### Crystals of space group Pm-3m and their bulk modulus, Young's modulus, longitudinal speed of sound and minimum optical phonon frequency

In this section I turn to 15 crystals of space group Pm-3m. Their bulk modulus, Young's modulus, longitudinal speed of sound and minimum optical phonon frequency, as listed below, come from calculations with PET-MAD-S 1.6 that I carried out in UPET 0.3.1.

```json
[
  {"crystal": "Ca3SbCl3", "bulk modulus (GPa)": 33.7, "Young's modulus (GPa)": 57, "longitudinal speed of sound (km/s)": 4.86, "min. optical phonon at Γ (cm⁻¹)": 60.8},
  {"crystal": "La3YC", "bulk modulus (GPa)": 35.8, "Young's modulus (GPa)": 48, "longitudinal speed of sound (km/s)": 3.27, "min. optical phonon at Γ (cm⁻¹)": 62.1},
  {"crystal": "Mg3GaP", "bulk modulus (GPa)": 45.3, "Young's modulus (GPa)": 53, "longitudinal speed of sound (km/s)": 5.33, "min. optical phonon at Γ (cm⁻¹)": -96.0},
  {"crystal": "Ca3PF3", "bulk modulus (GPa)": 46.9, "Young's modulus (GPa)": 86, "longitudinal speed of sound (km/s)": 6.36, "min. optical phonon at Γ (cm⁻¹)": -144.3},
  {"crystal": "Ca3TeC", "bulk modulus (GPa)": 52.8, "Young's modulus (GPa)": 99, "longitudinal speed of sound (km/s)": 5.59, "min. optical phonon at Γ (cm⁻¹)": 87.2},
  {"crystal": "La4SbAs3", "bulk modulus (GPa)": 57.1, "Young's modulus (GPa)": 97, "longitudinal speed of sound (km/s)": 4.25, "min. optical phonon at Γ (cm⁻¹)": 65.4},
  {"crystal": "Lu4Bi3P", "bulk modulus (GPa)": 63.0, "Young's modulus (GPa)": 96, "longitudinal speed of sound (km/s)": 3.31, "min. optical phonon at Γ (cm⁻¹)": 20.3},
  {"crystal": "Y3ScP4", "bulk modulus (GPa)": 83.0, "Young's modulus (GPa)": 147, "longitudinal speed of sound (km/s)": 6.33, "min. optical phonon at Γ (cm⁻¹)": 96.0},
  {"crystal": "Y3CdN", "bulk modulus (GPa)": 91.8, "Young's modulus (GPa)": 147, "longitudinal speed of sound (km/s)": 5.39, "min. optical phonon at Γ (cm⁻¹)": 111.4},
  {"crystal": "Sc3InC", "bulk modulus (GPa)": 97.5, "Young's modulus (GPa)": 191, "longitudinal speed of sound (km/s)": 6.67, "min. optical phonon at Γ (cm⁻¹)": 141.8},
  {"crystal": "Sc3GaC", "bulk modulus (GPa)": 108.6, "Young's modulus (GPa)": 213, "longitudinal speed of sound (km/s)": 7.52, "min. optical phonon at Γ (cm⁻¹)": 135.1},
  {"crystal": "LaB6", "bulk modulus (GPa)": 126.3, "Young's modulus (GPa)": 220, "longitudinal speed of sound (km/s)": 7.29, "min. optical phonon at Γ (cm⁻¹)": 128.6},
  {"crystal": "BaB6", "bulk modulus (GPa)": 144.7, "Young's modulus (GPa)": 268, "longitudinal speed of sound (km/s)": 8.27, "min. optical phonon at Γ (cm⁻¹)": 196.8},
  {"crystal": "ZrHf3N4", "bulk modulus (GPa)": 225.1, "Young's modulus (GPa)": 325, "longitudinal speed of sound (km/s)": 5.74, "min. optical phonon at Γ (cm⁻¹)": 113.5},
  {"crystal": "ScAl3N4", "bulk modulus (GPa)": 242.4, "Young's modulus (GPa)": 477, "longitudinal speed of sound (km/s)": 11.15, "min. optical phonon at Γ (cm⁻¹)": 275.5}
]
```

No crystal in the table exceeds ScAl3N4 in minimum optical phonon frequency (275.5 cm⁻¹), and none falls below Ca3PF3 (−144.3 cm⁻¹). On the whole, crystals with a higher Young's modulus also have a higher minimum optical phonon frequency, although the rule is not without exceptions. A counterexample: Ca3PF3 (Young's modulus 86 GPa, minimum optical phonon frequency −144.3 cm⁻¹) and La3YC (Young's modulus 48 GPa, minimum optical phonon frequency 62.1 cm⁻¹). The Young's modulus of Ca3PF3 is higher, yet its minimum optical phonon frequency is lower. I have separated the 4 crystals that contain phosphorus from the rest. Their mean minimum optical phonon frequency is −31.0 cm⁻¹, against 125.3 cm⁻¹ for the others. A negative frequency in the table below is my shorthand for an imaginary one, and its presence tells us that this form of the structure is unstable.